For 15 films that contain mercury, the ionisation energy and surface energy listed here were obtained from calculations with r2SCAN, carried out in GPAW.

```
crystal           crystal structure    film  ionisation energy (eV)  surface energy (J/m²)
MgHgSe2(11-20)                  R3m   6.4 Å                    5.87                   0.39
ZnHgTeSe(11-20)                P3m1  12.9 Å                    5.54                   0.21
HgSe(10-10)                  P3_121  13.5 Å                    6.03                   0.33
ZnHg2Te3(010)                  Imm2   6.9 Å                    5.21                   0.19
HgTe(110)               zinc blende  13.8 Å                    5.10                   0.16
CdHgS2(11-20)                   R3m   4.1 Å                    5.97                   0.30
MgHg2S3(11-20)                 P3m1   8.2 Å                    6.12                   0.36
HgS(110)                zinc blende  22.9 Å                    5.76                   0.25
ZnHgSe2(11-20)                 P3m1   6.2 Å                    5.95                   0.23
MgHgTe2(11-20)                  R3m   9.2 Å                    5.63                   0.26
HgCdTe2(11-20)                 P3m1   6.9 Å                    5.53                   0.19
Cd2HgTeS2(11-20)               P3m1   6.4 Å                    5.67                   0.30
ZnHgSeS(11-20)                 P3m1   8.1 Å                    6.10                   0.26
Cd2HgTe2S(010)                 Imm2   6.7 Å                    5.39                   0.27
Cu2HgI4(101)                  I-42m  16.2 Å                    5.37                   0.11
```

The values of ionisation energy lie between 5.10 eV, found for HgTe(110), and 6.12 eV, found for MgHg2S3(11-20). The ionisation energy generally increases with the surface energy. Where the surface energy is higher, the ionisation energy is for the most part higher too. An exception is found in MgHgSe2(11-20) and ZnHgSeS(11-20). The surface energy of MgHgSe2(11-20) is higher (0.39 J/m² against 0.26 J/m²), but its ionisation energy, at 5.87 eV, is lower than that of ZnHgSeS(11-20), at 6.10 eV.